Computed mean nearest-neighbour distance and heat capacity at 300 K of crystals that contain fluorine

Here 13 crystals that contain fluorine appear with their mean nearest-neighbour distance and heat capacity at 300 K, each computed with PBEsol using VASP 6.6.1.

| crystal | mean nearest-neighbour distance (Å) | isobaric heat capacity at 300 K (J/(K·mol of atoms)) |
|---|---|---|
| Mg2H3F (Imma) | 1.935 | 13.99 |
| Mg4H5F3 (Imm2) | 1.949 | 14.95 |
| Na4HF3 (Pm-3m) | 2.329 | 21.98 |
| KAuF4 (I4/mcm) | 2.063 | 22.38 |
| RbMgF3 (cubic perovskite) | 2.195 | 22.48 |
| KAgF4 (I4/mcm) | 2.046 | 22.50 |
| RbZnF3 (cubic perovskite) | 2.226 | 23.30 |
| BaSr3F8 (Pm-3m) | 2.524 | 23.47 |
| Cs2NaYF6 (Fm-3m) | 2.385 | 23.95 |
| SrIF (P4/nmm) | 2.790 | 23.97 |
| SrPbF4 (P4/mmm) | 2.512 | 23.99 |
| SrBrF (P4/nmm) | 2.730 | 24.41 |
| BaIF (P4/nmm) | 2.976 | 24.97 |

A higher heat capacity at 300 K tends to go with a larger mean nearest-neighbour distance. Compare KAgF4 with Na4HF3: KAgF4 has the higher heat capacity at 300 K (22.50 J/(K·mol of atoms) versus 21.98 J/(K·mol of atoms)) but the smaller mean nearest-neighbour distance (2.046 Å versus 2.329 Å). Crystals that contain hydrogen (3 of them) reach a mean heat capacity at 300 K of 16.97 J/(K·mol of atoms), against 23.54 J/(K·mol of atoms) for the rest. The heat capacity at 300 K peaks at 24.97 J/(K·mol of atoms) for BaIF and bottoms out at 13.99 J/(K·mol of atoms) for Mg2H3F.